## Net spin moment per atom and density of states near the Fermi level of films that contain cobalt from calculation

Below are 16 films that contain cobalt. Their net spin moment per atom and density of states near the Fermi level come from LDA calculations carried out in GPAW. The structures used here had first been relaxed with PBEsol.

| crystal | crystal structure | film | net moment per atom (μB) | DOS within 0.2 eV of the Fermi level (states/eV per atom) |
|---|---|---|---|---|
| MnCoMoB4(001) | – | 12 Å, Mn at the surface | 0.082 | 0.47 |
| SrCo2As2(101) | I4/mmm | 7.4 Å | 0.000 | 0.57 |
| CoCu5Pt(010) | Cm | 6.5 Å | 0.237 | 0.75 |
| CoCu(10-10) | P-3m1 | 4.3 Å | 0.851 | 0.87 |
| TiCo2Sn(110) | Heusler | 8.5 Å | 0.047 | 0.90 |
| TiCoCu(001) | – | 9 Å, Co at the surface | 0.099 | 1.02 |
| Co3Cu(001) | – | 8 Å, Cu at the surface | 1.201 | 1.15 |
| FeCo3(001) | – | 8 Å, Fe at the surface | 1.827 | 1.17 |
| FeCo2Pt(110) | – | 8 Å, Pt at the surface | 1.602 | 1.23 |
| Co2Pd3(111) | – | 11 Å, Co at the surface | 0.979 | 1.27 |
| CoPd(001) | – | 9 Å, Pd at the surface | 1.114 | 1.35 |
| Co3Pd2Ir(100) | – | 8 Å, Ir at the surface | 1.181 | 1.35 |
| CoNi2(0001) | – | 12 Å, Co at the surface | 0.973 | 1.47 |
| FeCo(001) | – | 8 Å, Fe at the surface | 2.147 | 1.52 |
| InCo2Au(100) | – | 7 Å, Co at the surface | 0.856 | 1.69 |
| CoRh(10-10) | R-3m | 3.8 Å | 1.218 | 1.69 |

Although the net spin moment per atom of Co3Cu(001) (1.201 μB) is close to that of CoRh(10-10) (1.218 μB), their densities of states near the Fermi level differ clearly: 1.15 states/eV per atom against 1.69 states/eV per atom. A larger net spin moment per atom tends to go with a higher density of states near the Fermi level in this table. For FeCo3(001) and InCo2Au(100), the net spin moment per atom is 1.827 μB and 0.856 μB, and the density of states near the Fermi level is 1.17 states/eV per atom and 1.69 states/eV per atom. Here the crystal with the larger net spin moment per atom has the lower density of states near the Fermi level, against the tendency.